**Results for crystals that contain oxygen: bulk modulus, band gap and shear modulus**

The bulk modulus, band gap and shear modulus shown here for 12 crystals that contain oxygen come from PBE calculations run in the unnamed code.

\begin{tabular}{lrrr}
\hline
crystal & bulk modulus (GPa) & band gap (eV) & shear modulus (GPa) \\
\hline
LaHO (Fddd) & 83 & 2.254 & 34.56 \\
BaO2 (I4/mmm) & 67 & 2.311 & 34.75 \\
GaInCdO4 (Imma) & 137 & 1.058 & 49.61 \\
MgSi2SnO7 (C2) & 148 & 3.347 & 67.34 \\
TaSeO (Cmmm) & 152 & 0.000 & 74.46 \\
Sr2MgReO6 (Fm-3m) & 131 & 0.000 & 75.04 \\
AlCuO2 (P6\_3/mmc) & 168 & 1.821 & 79.90 \\
YTaO4 (P2\_1) & 157 & 3.213 & 80.37 \\
Ge3PbO8 (Cmmm) & 168 & 0.000 & 86.34 \\
Ba3ZrSn2O9 (P-3m1) & 140 & 2.486 & 88.30 \\
NbO2 (rutile) & 235 & 0.000 & 99.31 \\
AlHO2 (Pmn2\_1) & 151 & 5.645 & 129.75 \\
\hline
\end{tabular}

There is no clear link between band gap and bulk modulus among these crystals.